Table of density of states near the Fermi level and maximum atomic spin moment for sheets that contain sulfur

Calculations with rVV10 in VASP gave the density of states near the Fermi level and maximum atomic spin moment of the 6 sheets that contain sulfur shown below.

```
crystal             form  DOS within 0.2 eV of the Fermi level (states/eV per atom)  max. spin moment of an atom (μB)
Fe2P2Se3S3      2 layers                                                      0.623                             3.245
GaNiS2Br2       2 layers                                                      0.446                             0.094
NiPS4           2 layers                                                      0.401                             0.577
CrGa2S4     single layer                                                      0.398                             2.207
VSnS4           2 layers                                                      0.384                             0.778
VPtSnS6         2 layers                                                      0.329                             1.075
```

At the two ends of the range in maximum atomic spin moment stand Fe2P2Se3S3, with 3.245 μB, and GaNiS2Br2, with 0.094 μB. Knowing the density of states near the Fermi level of a crystal in this table says little about its maximum atomic spin moment.